The table below lists the surface energy and mean nearest-neighbour distance of 16 films that contain manganese, all calculated with MACE-MPA-0 in MACE.

| crystal | crystal structure | film | surface energy (J/m²) | mean nearest-neighbour distance (Å) |
|---|---|---|---|---|
| VMnC(100) | I-4m2 | 3.9 Å | 1.946 | 1.98 |
| BaMnO3(11-20) | P6_3/mmc | 5.8 Å | 0.847 | 2.07 |
| MnP4(010) | P-1 | 10.8 Å | 0.765 | 2.20 |
| MnCoP(010) | Pnma | 5.1 Å | 1.937 | 2.25 |
| VMnP2(010) | Pmn2_1 | 15.8 Å | 2.100 | 2.33 |
| MnSi(001) | P2_13 | 8.9 Å | 1.969 | 2.34 |
| MnZn4Se5(11-20) | R3m | 6.1 Å | 0.359 | 2.44 |
| V2MnCo(110) | P4/mmm | 6.1 Å | 2.256 | 2.44 |
| MnGe(001) | P2_13 | 9.4 Å | 1.243 | 2.46 |
| MnFeNiPt(11-20) | R3m | 4.0 Å | 1.986 | 2.46 |
| MnFe2Ni9(0001) | P-3m1 | 12.1 Å | 2.522 | 2.48 |
| LaMnFeGe2(100) | I-4m2 | 4.1 Å | 1.288 | 2.55 |
| MnNi2Sn(110) | Heusler | 8.6 Å | 1.279 | 2.55 |
| Mn3Ge(0001) | P6_3/mmc | 4.1 Å | 1.486 | 2.56 |
| Mn3Ga(0001) | P6_3/mmc | 6.3 Å | 1.812 | 2.58 |
| MnCoPd2(110) | Pmmm | 6.7 Å | 1.489 | 2.61 |

Looking down the column, MnFe2Ni9(0001) has the highest surface energy in the table (2.522 J/m²), while MnZn4Se5(11-20) has the lowest (0.359 J/m²). In this set of crystals, the mean nearest-neighbour distance does not tell us much about the surface energy. The two show no clear connection. Even with almost the same mean nearest-neighbour distance, 2.46 Å for MnGe(001) and 2.48 Å for MnFe2Ni9(0001), these two crystals differ clearly in surface energy, at 1.243 J/m² and 2.522 J/m².